# Results for crystals that contain gallium: band gaps

Using GPAW at the revPBE level, I obtained the band gaps of 7 crystals that contain gallium, as listed below. I took the crystal structures from earlier relaxations with PBE. The column of mean atomic mass needs no calculation, since the formula determines it.

```json
[
  {"crystal": "GaInO3", "structure": "R3c", "mean atomic mass (u)": 47, "band gap (eV)": 1.51},
  {"crystal": "GaInO3", "structure": "Cm", "mean atomic mass (u)": 47, "band gap (eV)": 1.21},
  {"crystal": "GaInP2", "structure": "R3m", "mean atomic mass (u)": 62, "band gap (eV)": 0.64},
  {"crystal": "Ga3Fe", "structure": "P4_2/mnm", "mean atomic mass (u)": 66, "band gap (eV)": 0.45},
  {"crystal": "GaInSb2", "structure": "R3m", "mean atomic mass (u)": 107, "band gap (eV)": 0.00},
  {"crystal": "GaCuSi", "structure": "P4/nmm", "mean atomic mass (u)": 54, "band gap (eV)": 0.00},
  {"crystal": "GaInAs2", "structure": "R3m", "mean atomic mass (u)": 84, "band gap (eV)": 0.00}
]
```

Crystals with a higher mean atomic mass mostly have a smaller band gap. One counterexample is Ga3Fe compared with GaCuSi. Its mean atomic mass is higher (66 u versus 54 u), while its band gap is larger (0.45 eV versus 0.00 eV).